Table of band gap, volume per atom and density for crystals of space group R3m that contain arsenic

Calculations with vdW-DF-cx, performed in SIESTA 5.4.2, provide the band gap, volume per atom and density of the 9 crystals of space group R3m that contain arsenic tabulated below. Unlike the other columns, the mean atomic mass is derived from the formula alone and not from the calculations.

| crystal | mean atomic mass (u) | band gap (eV) | volume per atom (Å³) | density (g/cm³) |
|---|---|---|---|---|
| Ga2In3Sb4As | 105 | 0.0 | 32.0 | 5.423 |
| GaInSbAs | 95 | 0.0 | 29.3 | 5.395 |
| CuGeAsTe | 85 | 0.0 | 25.2 | 5.571 |
| In5AsP4 | 77 | 0.2 | 26.8 | 4.792 |
| AlInAs2 | 73 | 0.5 | 26.1 | 4.630 |
| Al5Sb3As2 | 65 | 0.4 | 27.2 | 3.964 |
| GaAlAs2 | 62 | 0.3 | 24.0 | 4.260 |
| CuGeAsS | 61 | 0.0 | 20.5 | 4.922 |
| B4SbAs2P | 43 | 0.6 | 14.6 | 4.918 |

As a rule, though not without exceptions, a larger band gap is accompanied by a lower density. The trend does not hold for all pairs. The band gap of B4SbAs2P is larger than that of GaAlAs2 (0.6 eV against 0.3 eV), but its density is higher (4.918 g/cm³ against 4.260 g/cm³). Separating out the 3 crystals that contain aluminium gives a mean band gap of 0.4 eV for this subset and 0.1 eV for the others.